Calculated values of degree of spin polarisation near the Fermi level, net spin moment per atom and formation energy are given below for 9 crystals that contain cobalt. All were obtained with PBEsol using SIESTA.

| crystal | degree of spin polarisation (%) | net moment per atom (μB) | formation energy (eV/atom) |
|---|---|---|---|
| CoCu (WC type) | 66.66 | 0.78 | 0.164 |
| FeCoPd (P-3m1) | 65.51 | 1.57 | 0.084 |
| CoCu3 (R-3m) | 51.44 | 0.37 | 0.083 |
| Co3Ni3Pd4 (Cm) | 76.24 | 0.90 | 0.068 |
| CoNiPd2 (Pmm2) | 73.05 | 0.81 | 0.049 |
| CoNiPdPt (Pmmm) | 72.85 | 0.84 | −0.003 |
| CoNi5 (C2/m) | 75.54 | 0.81 | −0.005 |
| CoNiSi (half-Heusler) | 62.65 | 0.43 | −0.053 |
| Ta2CoRu (P4/mmm) | 11.56 | 0.30 | −0.191 |

Of all entries, the degree of spin polarisation near the Fermi level is highest for Co3Ni3Pd4 (76.24 %) and lowest for Ta2CoRu (11.56 %). Crystals with a larger net spin moment per atom tend to have a higher degree of spin polarisation near the Fermi level as well. This tendency is not followed by FeCoPd and CoNi5. Although FeCoPd has the larger net spin moment per atom (1.57 μB against 0.81 μB), its degree of spin polarisation near the Fermi level is lower (65.51 % against 75.54 %). When the 5 crystals that contain nickel are taken separately, their mean degree of spin polarisation near the Fermi level is 72.07 %, against 48.79 % for all others.